Table of minimum direct gap, electron affinity, surface energy and ionisation energy, films that contain antimony

We calculated minimum direct gap, electron affinity, surface energy and ionisation energy for 8 films that contain antimony. The runs used HSE06 in VASP 6.6.1. Results are in the table.

| crystal | crystal structure | film | minimum direct gap (eV) | electron affinity (eV) | surface energy (J/m²) | ionisation energy (eV) |
|---|---|---|---|---|---|---|
| Al2Ga3SbP4(11-20) | R3m | 7.9 Å | 1.879 | 3.955 | 0.7 | 5.5 |
| GaCdSbSe(11-20) | R3m | 19.4 Å | 1.353 | 3.911 | 0.4 | 5.3 |
| Li9BiSb2(001) | Immm | 6.9 Å | 0.963 | 3.336 | 0.6 | 4.3 |
| Al4Sb2AsP(010) | Cm | 8.3 Å | 1.832 | 4.025 | 0.7 | 5.6 |
| Ga4CdSb4S(11-20) | R3m | 4.3 Å | 2.117 | 3.530 | 0.4 | 5.3 |
| RbGaSbH(11-20) | P3m1 | 10.9 Å | 2.283 | 2.292 | 0.4 | 4.3 |
| GaAlSb2(110) | I-42d | 13.0 Å | 1.592 | 3.843 | 0.6 | 5.0 |
| Mg2SbN3(100) | Cmc2_1 | 15.4 Å | 2.755 | 2.840 | 1.4 | 5.6 |

Sorting by surface energy roughly sorts by ionisation energy too. A higher surface energy mostly means a higher ionisation energy. The trend fails for Li9BiSb2(001) and GaCdSbSe(11-20). Of the two, Li9BiSb2(001) has the higher surface energy, at 0.6 J/m² against 0.4 J/m². Yet its ionisation energy of 4.3 eV is lower than the 5.3 eV of GaCdSbSe(11-20).